# The band gap, electron affinity and ionisation energy of films that contain indium

This table contains 9 films that contain indium together with their band gap, electron affinity and ionisation energy. None of the values were taken from elsewhere, since I calculated all of them with revPBE+D3(BJ) in CP2K 2026.2. Before these calculations, I had relaxed the crystal structures with PBEsol.

| crystal | crystal structure | film | band gap (eV) | electron affinity (eV) | ionisation energy (eV) |
|---|---|---|---|---|---|
| AlIn2BN4(100) | I-4 | 11.4 Å | 0.4 | 4.5 | 4.89 |
| AlGa2In2P5(11-20) | R3m | 6.0 Å | 0.6 | 4.7 | 5.33 |
| AlIn2Cu3O6(100) | C2/m | 14.1 Å | 0.2 | 5.4 | 5.61 |
| GaIn3AsN3(11-20) | P3m1 | 5.4 Å | 0.2 | 4.5 | 4.69 |
| AlIn4Sb2P3(010) | Cm | 8.5 Å | 1.2 | 3.7 | 4.93 |
| InGaZnO4(11-20) | R3m | 6.6 Å | 1.7 | 4.5 | 6.22 |
| Ga3InAs2P2(010) | Cm | 8.0 Å | 1.2 | 3.8 | 4.99 |
| In2O3(0001) | R-3c | 14.6 Å | 1.3 | 5.0 | 6.28 |
| Ga2InN3(100) | Cmc2_1 | 5.0 Å | 1.3 | 4.6 | 5.84 |

There is a rough trend in the table. The crystals with a higher ionisation energy usually also have a larger band gap. For AlIn2Cu3O6(100) and AlIn4Sb2P3(010), the relation is reversed. The ionisation energy of AlIn2Cu3O6(100) is higher (5.61 eV against 4.93 eV), but its band gap is smaller (0.2 eV against 1.2 eV).